### Lattice parameter a and elastic constant C33 of crystals of space group P-6m2 that contain selenium

For this table we took 10 crystals of space group P-6m2 that contain selenium and ran PBE+D3(BJ) calculations in the unnamed code to get their lattice parameter a and elastic constant C33.

| crystal | a (Å) | C33 (GPa) |
|---|---|---|
| GaInTeSe | 4.056 | 36.7 |
| Al2TeSe | 3.901 | 35.3 |
| YNbSe4 | 3.565 | 41.8 |
| LuNbSe4 | 3.528 | 45.0 |
| HfTaSe4 | 3.524 | 55.8 |
| NbTeSe | 3.498 | 74.6 |
| ScNbSe4 | 3.462 | 48.6 |
| TaMoSe4 | 3.363 | 48.5 |
| TaMoSe2S2 | 3.289 | 64.2 |
| MoSeS | 3.211 | 64.5 |

Of all the crystals, GaInTeSe had the largest lattice parameter a, 4.056 Å, and MoSeS had the smallest lattice parameter a, 3.211 Å. As a tendency rather than a strict rule, the crystals with the higher elastic constants C33 had the smaller lattice parameters a. HfTaSe4 and TaMoSe4 were among the cases that broke the trend. With 55.8 GPa, HfTaSe4 had an elastic constant C33 that was higher than the 48.5 GPa of TaMoSe4, and still its lattice parameter a of 3.524 Å was larger than the 3.363 Å of TaMoSe4. Likewise, when we put NbTeSe next to TaMoSe2S2, NbTeSe had the higher elastic constant C33 at 74.6 GPa compared with 64.2 GPa, but for lattice parameter a it was the other way round from what the trend suggested, with 3.498 Å for NbTeSe being larger than 3.289 Å for TaMoSe2S2. The 3 crystals that contain tellurium had a mean lattice parameter a of 3.818 Å, compared with 3.420 Å for the others.